# Band gap, ionisation energy and electron affinity for a set of sheets that contain germanium

This table gives the band gap, ionisation energy and electron affinity of 7 sheets that contain germanium, as obtained from PBE0@PBE calculations carried out in GPAW. All structures were taken from an earlier relaxation with rev-vdW-DF2.

```
crystal             form  band gap (eV)  ionisation energy (eV)  electron affinity (eV)
GeSe        single layer           2.22                     5.1                   2.854
GeS             4 layers           2.56                     5.6                   3.014
GeI2            2 layers           3.41                     6.5                   3.116
GeSnTe2     single layer           1.69                     5.0                   3.297
GeSnSeS         2 layers           1.91                     5.2                   3.305
GeSnO2      single layer           3.22                     6.6                   3.360
GeSnBi4Te8      2 layers           1.41                     5.3                   3.930
```

In most cases, a higher ionisation energy goes together with a larger band gap. The trend does not hold for GeSnBi4Te8 and GeSe. Although GeSnBi4Te8 has the higher ionisation energy of the two (5.3 eV against 5.1 eV), its band gap is smaller than that of GeSe (1.41 eV against 2.22 eV). For the 4 crystals that contain tin, the mean band gap comes to 2.06 eV. The other crystals give a mean of 2.73 eV. The band gap ranges from 1.41 eV for GeSnBi4Te8 to 3.41 eV for GeI2.